For 7 point defects in crystals that contain indium we list here the maximum atomic spin moment, distance to the site's neighbours and change in volume per atom, which were obtained from calculations with r2SCAN, carried out in the unnamed plane-wave code.

```
crystal        crystal structure                      defect  max. spin moment of an atom (μB)  mean distance to neighbours (Å)  change in volume (%)
CuInS2                     I-42d  Fe-doped, cell of 32 atoms                               3.6                             2.31                 -1.82
In2O3                       R-3c                    6.25% Cu                               1.0                             2.06                 -1.56
InCuSe2                    I-42d                      10% Ti                               0.8                             2.49                 -0.74
InSb                 zinc blende  Ta-doped, cell of 32 atoms                               1.2                             2.74                 -0.58
In2CuAgTe2Se2                 C2  Bi-doped, cell of 32 atoms                               0.2                             2.82                  0.38
In2S3                       R-3c  Sb-doped, cell of 40 atoms                               0.3                             2.84                  2.03
InHO2                     Pmn2_1   P-doped, cell of 32 atoms                               0.2                             1.93                  7.09
```

Of the crystals listed, Sb-doped In2S3 has the largest distance to the site's neighbours, 2.84 Å, and P-doped InHO2 the smallest, at 1.93 Å. No clear connection between the distance to the site's neighbours and the change in volume per atom can be made out in this table.